**Density and volume per atom of crystals that contain tin**

The table below lists the density and volume per atom of 15 crystals that contain tin, all calculated with PBE in the unnamed code.

| crystal | structure | density (g/cm³) | volume per atom (Å³) |
|---|---|---|---|
| GeSn3Te4 | R3m | 6.0 | 32.4 |
| SnSe2 | P-3m1 | 5.0 | 30.4 |
| Sn2PbS3 | Cm | 5.7 | 26.2 |
| SnSe2S4 | Ama2 | 3.8 | 25.1 |
| Sn3As | Fm-3m | 7.3 | 24.6 |
| Ge5SnSe6 | P-3m1 | 5.6 | 23.4 |
| CuSn2 | P-6m2 | 7.4 | 22.4 |
| Sn3O | Fm-3m | 7.2 | 21.4 |
| SnO2 | P6/mmm | 4.1 | 20.4 |
| Nb3Sn | Cu3Au type | 8.7 | 18.9 |
| SnO2 | P3_121 | 4.5 | 18.4 |
| Ni3Sn4 | C2/m | 8.4 | 18.3 |
| Ti2SnS | P6_3/mmc | 5.7 | 17.9 |
| GaSnH3 | P4/mmm | 5.3 | 12.0 |
| LiSnH3 | P6_3/mmc | 4.3 | 10.0 |

The density and the volume per atom do not appear to be connected in any evident way here. The relation is simple: density equals mean atomic mass over volume per atom. For mass in u and volume in Å³, the quotient times 1.6605 is the density in g/cm³. The largest volume per atom in the table belongs to GeSn3Te4, at 32.4 Å³, and the smallest to LiSnH3, at 10.0 Å³.